We calculated the density and mean nearest-neighbour distance of 8 crystals that contain scandium with SevenNet-0 as implemented in SevenNet, and the table that follows reports the values obtained. No calculation was needed for the mean atomic mass, which is obtained directly from the chemical formula.

| crystal | structure | density (g/cm³) | mean nearest-neighbour distance (Å) | mean atomic mass (u) |
|---|---|---|---|---|
| LiScAs2O7 | C2 | 3.64 | 1.7760 | 28.5 |
| ScGa2InO6 | R3 | 5.82 | 1.9842 | 39.5 |
| Ca2ScVO6 | I4/m | 3.82 | 2.0280 | 27.2 |
| ScIn3N4 | P-43m | 5.87 | 2.1395 | 55.7 |
| ScBiSeO2 | Cmcm | 7.05 | 2.3439 | 73.0 |
| ScGa2 | P6/mmm | 5.73 | 2.6670 | 61.5 |
| LaScCo2Te2 | P-4m2 | 7.29 | 2.7040 | 92.8 |
| LiSc2Ru | Heusler | 4.68 | 2.8350 | 49.5 |

As a rule, though not without exceptions, the crystals with a higher mean atomic mass are also those with a larger mean nearest-neighbour distance. Not all crystals follow the trend, as ScBiSeO2 and LiSc2Ru show. The mean atomic mass is higher for ScBiSeO2 (73.0 u versus 49.5 u), but the mean nearest-neighbour distance of ScBiSeO2, 2.3439 Å, is smaller than that of LiSc2Ru, 2.8350 Å. The calculated mean nearest-neighbour distance reaches its largest value for LiSc2Ru, namely 2.8350 Å, and its smallest for LiScAs2O7, namely 1.7760 Å.